For 12 crystals of space group C2, the effective hole mass and band gap given below were calculated with PBEsol in GPAW 26.7.0. The calculations rest on structures relaxed earlier with PBE. The mean atomic mass is not a calculated result but follows directly from the chemical formula.

| crystal | hole mass (mₑ) | band gap (eV) | mean atomic mass (u) |
|---|---|---|---|
| LaB3O6 | 3.5 | 4.8 | 26.73 |
| Si3GeO8 | 2.3 | 4.6 | 23.74 |
| ScB3O6 | 2.2 | 4.2 | 17.34 |
| Bi2AsPO8 | 1.7 | 3.2 | 54.32 |
| InB3O6 | 2.7 | 3.2 | 24.32 |
| NaGaP2S7 | 2.7 | 1.9 | 34.46 |
| SiGe3S8 | 0.9 | 1.5 | 41.87 |
| Ga6AsP5 | 0.2 | 1.3 | 54.01 |
| Al2Ga3In3P8 | 0.2 | 1.3 | 53.46 |
| HfAg4SnPb2Se8 | 0.7 | 0.6 | 110.93 |
| K4Na4SiGe3As8 | 1.5 | 0.6 | 54.69 |
| CdHg5Te6 | 0.6 | 0.5 | 156.75 |

No crystal in the table exceeds LaB3O6 in band gap, at 4.8 eV, and none falls below CdHg5Te6, at 0.5 eV. Ordered by band gap, the crystals fall roughly into the reverse order of mean atomic mass. One departure from this trend concerns Bi2AsPO8 and SiGe3S8. Although the band gap of Bi2AsPO8 is larger (3.2 eV versus 1.5 eV), its mean atomic mass is higher (54.32 u versus 41.87 u). A further exception is LaB3O6, which has a larger band gap than ScB3O6 (4.8 eV against 4.2 eV) but a higher mean atomic mass (26.73 u against 17.34 u). Splitting the table into the 5 crystals that contain oxygen and the rest gives a mean band gap of 4.0 eV for the first group and 1.1 eV for the second. Measured band gaps are usually larger than those obtained with PBEsol.